**Density of states near the Fermi level and net spin moment per atom computed for a set of crystals of space group Cmmm**

For 8 crystals of space group Cmmm, the density of states near the Fermi level and net spin moment per atom were calculated with optB88-vdW in SIESTA 5.4.2 and are given in the table. The structures were not relaxed with the method used here but with PBE. The mean atomic mass is not a result of the calculations but follows from the formula.

| crystal | DOS within 0.2 eV of the Fermi level (states/eV per atom) | mean atomic mass (u) | net moment per atom (μB) |
|---|---|---|---|
| Fe7Pd | 0.912 | 62 | 2.14 |
| Fe7Ni | 0.991 | 56 | 2.07 |
| CoRu | 1.664 | 80 | 1.13 |
| RuOs | 1.523 | 146 | 0.44 |
| VBiSe2O2 | 0.554 | 75 | 0.12 |
| Fe7Co | 0.910 | 56 | 2.22 |
| Fe7Pt | 0.904 | 73 | 2.17 |
| NiRu | 1.831 | 80 | 0.00 |

- Among these crystals, the net spin moment per atom is largest for Fe7Co (2.22 μB) and smallest for NiRu (0.00 μB).
- In general, the mean atomic mass is lower where the net spin moment per atom is larger.
- Fe7Pt has a larger net spin moment per atom than Fe7Ni, 2.17 μB against 2.07 μB. Its mean atomic mass is nevertheless higher, 73 u against 56 u.
- The mean net spin moment per atom is 2.15 μB for the 4 crystals that contain iron and 0.42 μB for the others.
- The series Fe7Ni 2.07 μB, Fe7Pd 2.14 μB, Fe7Pt 2.17 μB shows a net spin moment per atom that rises with every step down the group.